The table lists the band gap, ionisation energy and electron affinity of 6 films that contain zirconium, all calculated with revPBE in SIESTA 5.4.2. We take the geometries from an earlier relaxation with PBEsol.

| crystal | crystal structure | film | band gap (eV) | ionisation energy (eV) | electron affinity (eV) |
|---|---|---|---|---|---|
| ZrSiC2(11-20) | P6_3mc | 6.6 Å | 0.71 | 3.1 | 2.41 |
| ZrTiO4(100) | C2/m | 10.1 Å | 1.97 | 5.5 | 3.54 |
| Zr2SeO3(100) | – | 10 Å, Se at the surface | 0.74 | 5.6 | 4.86 |
| ZrZnO3(11-20) | R3c | 10.6 Å | 3.39 | 6.4 | 2.97 |
| Zr2SO3(100) | – | 10 Å, S at the surface | 1.42 | 6.4 | 4.98 |
| ZrO2(001) | P2_1/c | 7.8 Å | 3.90 | 6.7 | 2.83 |

The ionisation energy ranges from 3.1 eV for ZrSiC2(11-20) to 6.7 eV for ZrO2(001). The table shows a tendency for the ionisation energy to increase along with the band gap. One exception involves ZrTiO4(100) and Zr2SeO3(100). Although ZrTiO4(100) has the larger band gap, with 1.97 eV against 0.74 eV, its ionisation energy of 5.5 eV is lower than that of Zr2SeO3(100), 5.6 eV.